### Calculated density, formation energy and volume per atom of crystals that contain nitrogen

The table below gives the calculated density, formation energy and volume per atom of 6 crystals that contain nitrogen, obtained with vdW-DF-cx in Quantum ESPRESSO. The mean atomic mass column is derived from the formula and is not a result of the runs.

```
crystal  structure  mean atomic mass (u)  density (g/cm³)  formation energy (eV/atom)  volume per atom (Å³)
ZrHgN2        R-3m                  80.0             9.95                       −0.48                 13.35
TiMo3N4      Pm-3m                  49.0             8.29                       −0.71                  9.81
ZrCdN2        R-3m                  57.9             7.55                       −0.87                 12.74
BN           P-6m2                  12.4             2.36                       −1.34                  8.74
Zr3TiN4      Pm-3m                  47.2             6.90                       −1.95                 11.36
Hf3TiN4      Pm-3m                  79.9            12.10                       −1.98                 10.97
```

Crystals with a higher mean atomic mass tend to have a higher density as well. One exception is ZrHgN2, whose mean atomic mass of 80.0 u is higher than the 79.9 u of Hf3TiN4, whilst its density, 9.95 g/cm³, is lower than 12.10 g/cm³. ZrHgN2 is less dense than Hf3TiN4 despite its heavier atoms, because they take up more room (13.35 Å³ per atom against 10.97 Å³).